Volume per atom, formation energy and density of states near the Fermi level of crystals that contain gold

Volume per atom, formation energy and density of states near the Fermi level of 13 crystals that contain gold, from PBE+D3(BJ) calculations in GPAW. Mean atomic mass: from the formula, not from the calculations.

```
crystal	mean atomic mass (u)	volume per atom (Å³)	formation energy (eV/atom)	DOS within 0.2 eV of the Fermi level (states/eV per atom)
AuBiTe2 (P3m1)	165.29	32.53	0.0860	0.29
AuBiSe2 (P3m1)	140.97	28.77	0.0376	0.24
InAuSn (I4mm)	143.50	22.43	-0.0921	0.48
InAuTeS (R3m)	117.86	27.94	-0.1790	0.08
AlAuPI (R3m)	95.46	21.28	-0.1810	0.34
GaAuSb2Se5 (P3m1)	100.56	23.22	-0.2421	0.22
AlAuPBr (R3m)	83.71	20.12	-0.2524	0.27
AlAuPCl (R3m)	72.59	19.27	-0.2879	0.25
GaAuS2 (R3m)	82.70	22.20	-0.3070	0.23
AuSbI2Cl2 (P3m1)	107.24	29.41	-0.3267	0.63
LiAuGe (P6_3/mmc)	92.18	16.28	-0.4117	0.28
CdAu2GeO4 (P-3m1)	80.37	13.58	-0.4526	0.55
GaAuBr4 (Cmmm)	97.72	27.98	-0.5884	0.18
```

AuBiTe2 tops the table in volume per atom with 32.53 Å³, and CdAu2GeO4 comes last with 13.58 Å³. Where volume per atom is larger, mean atomic mass is mostly higher as well. For AuSbI2Cl2 the volume per atom is larger than for InAuSn (29.41 Å³, 22.43 Å³), but the mean atomic mass is lower (107.24 u, 143.50 u). InAuSn and GaAuS2 have nearly the same volume per atom (22.43 Å³, 22.20 Å³) but clearly different mean atomic mass (143.50 u, 82.70 u).